Data set on crystals of space group C2, with volume per atom, shear modulus and bulk modulus

For 11 crystals of space group C2, volume per atom, shear modulus and bulk modulus were calculated with PET-MAD-S 1.6+D3(BJ) in UPET 0.3.1 and are given in the table. The mean atomic mass was not calculated but followed from the formula.

```
crystal      volume per atom (Å³)  mean atomic mass (u)  shear modulus (GPa)  bulk modulus (GPa)
AlGa3In2P6                  21.66                 54.30                 42.2                76.2
Ga2Cu2SeS3                  19.05                 55.21                 31.9                77.9
Al7InAs2P6                  21.38                 39.96                 42.8                76.2
TaNb3P4                     15.64                 72.95                101.1               173.2
Al5In3As2P6                 22.59                 50.94                 37.7                72.1
TaNbP2                      15.57                 83.95                102.6               171.8
Al2Cu2SeS3                  18.78                 44.53                 31.9                82.2
In2Cu2SeS3                  21.62                 66.49                 22.7                69.7
AlIn3Sb2P2                  28.20                 84.61                 25.8                56.7
Li2Al2TeSe3                 24.24                 54.04                 19.1                37.5
ZnIn4CdSe8                  27.65                 90.63                 18.1                34.2
```

In most pairs of crystals, the one with the higher bulk modulus also had the higher shear modulus. Against this tendency, Al2Cu2SeS3 had a higher bulk modulus than AlGa3In2P6 (82.2 GPa and 76.2 GPa) but a lower shear modulus (31.9 GPa and 42.2 GPa). At the top of the range in shear modulus stood TaNbP2 with 102.6 GPa, and at the bottom ZnIn4CdSe8 with 18.1 GPa.